Debye temperature, longitudinal speed of sound and density of elemental crystals

The table lists Debye temperature, longitudinal speed of sound and density for 19 elemental crystals. We compute every value with PET-OMat-S, running UPET.

| crystal | structure | elastic Debye temperature (K) | longitudinal speed of sound (km/s) | density (g/cm³) |
|---|---|---|---|---|
| C | P6_3/mmc | 2213.7 | 17.9 | 3.48 |
| Si | diamond | 615.8 | 8.5 | 2.28 |
| Si | R-3 | 581.0 | 7.7 | 2.56 |
| Si | Cmcm | 545.0 | 8.0 | 2.12 |
| Ru | hcp | 525.4 | 6.6 | 12.19 |
| Ni | fcc | 483.2 | 6.0 | 9.05 |
| Ti | P6/mmm | 472.4 | 6.4 | 4.64 |
| Fe | bcc | 463.3 | 5.3 | 8.14 |
| Ni | Fd-3m | 446.2 | 5.8 | 8.60 |
| Co | Fd-3m | 444.4 | 5.7 | 8.58 |
| Al | fcc | 413.1 | 6.4 | 2.73 |
| Mg | C2/m | 368.0 | 5.5 | 1.78 |
| As | Pm-3m | 279.1 | 4.4 | 6.10 |
| Pd | fcc | 240.2 | 4.2 | 11.53 |
| Y | fcc | 198.0 | 3.5 | 4.57 |
| Ta | bcc | 185.4 | 3.8 | 16.46 |
| Bi | Pm-3m | 137.7 | 2.6 | 9.84 |
| K | bcc | 109.4 | 2.6 | 0.89 |
| Tl | bcc | 61.8 | 1.7 | 10.81 |

Debye temperature and longitudinal speed of sound tend to move together here: a higher Debye temperature usually comes with a higher longitudinal speed of sound. Compare Fe with Al. With 463.3 K against 413.1 K, Fe has the higher Debye temperature, yet its longitudinal speed of sound of 5.3 km/s comes out lower than the 6.4 km/s we find for Al. The longitudinal speed of sound runs from 1.7 km/s for Tl up to 17.9 km/s for C.